The elastic constant C12, density and elastic constant C44 of 12 crystals that contain ruthenium follow, all computed in MACE 0.3.16 with MACE-MPA-0.

\begin{tabular}{lrrrr}
\hline
crystal & structure & C12 (GPa) & density (g/cm³) & C44 (GPa) \\
\hline
NiPtRu6 & P-6m2 & 215.8 & 13.051 & 135.1 \\
MnNi3Pt3Ru & P4mm & 177.5 & 14.010 & 121.5 \\
CaRu2O6 & P-31m & 83.5 & 4.701 & 23.1 \\
Co3Ru2Mo & P3m1 & 197.7 & 10.227 & 83.2 \\
AlInCo4Ru2 & R-3m & 171.8 & 9.120 & 28.9 \\
CoRu2W & P-6m2 & 206.7 & 13.415 & 94.0 \\
MnRu2Sn & Heusler & 156.1 & 10.222 & 113.3 \\
Fe2CoRu & P4/mmm & 162.8 & 9.149 & 132.9 \\
Al4NiRu & R-3m & 82.5 & 4.574 & 37.8 \\
Co3Ni3Ru2 & P4mm & 161.9 & 9.806 & 133.4 \\
Al5Co2PtRu2 & P4mm & 136.9 & 8.294 & 107.3 \\
Sr2RuSnO6 & Fm-3m & 88.8 & 6.112 & 61.8 \\
\hline
\end{tabular}

The highest density belongs to MnNi3Pt3Ru (14.010 g/cm³), the lowest to Al4NiRu (4.574 g/cm³). Sorting by density roughly sorts by elastic constant C12 too: the higher the density, the higher the elastic constant C12, on the whole.

Exceptions exist, among them MnRu2Sn and AlInCo4Ru2. The density of MnRu2Sn is higher (10.222 g/cm³ versus 9.120 g/cm³), while its elastic constant C12 is lower (156.1 GPa versus 171.8 GPa). Splitting the table gives a mean density of 11.785 g/cm³ for the 3 crystals that contain platinum and 8.592 g/cm³ for the rest.

The calculations say nothing about whether all these crystals can be made, and some of them are known only on paper.